Crystals that contain manganese: Fermi velocity, degree of spin polarisation near the Fermi level and net spin moment per atom

This table covers 10 crystals that contain manganese. For each, it gives the Fermi velocity, degree of spin polarisation near the Fermi level and net spin moment per atom. We calculated them with LDA in FLEUR MaX-R8.1. Before these calculations, the structures were relaxed with a different method, PBEsol.

| crystal | structure | mean Fermi velocity (×10⁵ m/s) | degree of spin polarisation (%) | net moment per atom (μB) |
|---|---|---|---|---|
| MnGaCo2 | Heusler | 1.841 | 82 | 1.01 |
| Mn3Sn | I4/mmm | 2.298 | 57 | 0.23 |
| MnNi2Si | Heusler | 3.663 | 29 | 0.87 |
| MnPb | CsCl type | 3.253 | 67 | 1.80 |
| MnCo2Ni | P4/mmm | 2.227 | 46 | 0.79 |
| MnGaPt2 | Heusler | 5.564 | 21 | 0.99 |
| MnNi2Sn | Heusler | 4.062 | 30 | 0.94 |
| BaMnPd2 | P4/mmm | 4.308 | 6 | 1.11 |
| Mn3Al | I4/mmm | 2.385 | 36 | 0.28 |
| MnSi | zinc blende | 3.789 | 34 | 1.11 |

In most cases, a higher degree of spin polarisation near the Fermi level comes with a lower Fermi velocity. MnPb and MnCo2Ni go against this trend. MnPb has the higher degree of spin polarisation near the Fermi level of the two, 67 % against 46 %. Yet its Fermi velocity is higher: 3.253 ×10⁵ m/s against 2.227 ×10⁵ m/s. Of all crystals here, MnGaCo2 has the highest degree of spin polarisation near the Fermi level, with 82 %. At the other end is BaMnPd2, with 6 %.